# Crystals of space group Pmn2_1 compared by minimum optical phonon frequency, maximum zone-centre phonon frequency without LO shift, Young's modulus and volume per atom

For 8 crystals of space group Pmn2_1, the following table gives the minimum optical phonon frequency, maximum zone-centre phonon frequency without LO shift, Young's modulus and volume per atom. All values were calculated with SevenNet-0, using SevenNet.

| crystal | min. optical phonon at Γ (cm⁻¹) | max. phonon at Γ, no LO shift (cm⁻¹) | Young's modulus (GPa) | volume per atom (Å³) |
|---|---|---|---|---|
| Tl2Ag2AsCl | 12.07 | 240.2 | 14.33 | 28.593 |
| Pd4SiGe | 40.29 | 310.5 | 57.57 | 15.047 |
| Ni2SiGe | 91.53 | 339.5 | 87.50 | 12.904 |
| FePI | 84.14 | 362.6 | 89.46 | 18.219 |
| PtIrSi2 | 34.34 | 332.5 | 95.07 | 15.003 |
| CoCuSiGe | 82.87 | 317.1 | 96.39 | 13.263 |
| LiYTi2O6 | 109.23 | 751.2 | 148.87 | 11.131 |
| Fe3NiB4 | 97.28 | 748.3 | 220.12 | 7.949 |

The largest volume per atom in the table belongs to Tl2Ag2AsCl, at 28.593 Å³, and the smallest to Fe3NiB4, at 7.949 Å³. By and large, the volume per atom falls as the minimum optical phonon frequency rises in this table, so that a higher minimum optical phonon frequency usually means a smaller volume per atom. Compare FePI with PtIrSi2. The minimum optical phonon frequency of FePI is 84.14 cm⁻¹, that of PtIrSi2 34.34 cm⁻¹, and yet the volume per atom of FePI (18.219 Å³) is larger than that of PtIrSi2 (15.003 Å³).